**Calculated mean nearest-neighbour distance and minimum direct gap of crystals of space group Pmm2**

The table covers 18 crystals of space group Pmm2. Each row gives the mean nearest-neighbour distance and minimum direct gap as calculated with r2SCAN+D3(BJ) in VASP.

```
crystal     mean nearest-neighbour distance (Å)  minimum direct gap (eV)
Cd4Te3Se                                  2.737                    1.021
AlBN2                                     1.543                    2.926
AlB3P4                                    1.909                    0.559
InBN2                                     1.616                    0.161
GaB5As6                                   2.097                    0.660
AlBAs2                                    2.062                    0.780
AlInSbAs                                  2.576                    0.623
GaBN2                                     1.555                    2.347
Zn4Te3Se                                  2.540                    1.601
W3MoTe2Se6                                2.561                    0.901
AlBP2                                     1.972                    0.895
Al4B4AsN7                                 1.606                    1.589
Si3SnC4                                   1.910                    1.571
AlB3As4                                   2.003                    0.461
Si3GeC4                                   1.887                    1.806
Mg4Te3Se                                  2.675                    2.701
ZnSn7O8                                   2.158                    1.582
W2SeS3                                    2.425                    1.424
```

For this set, knowing the minimum direct gap tells you little about the mean nearest-neighbour distance. The minimum direct gap falls steadily down the group in AlBN2 2.926 eV, GaBN2 2.347 eV, InBN2 0.161 eV.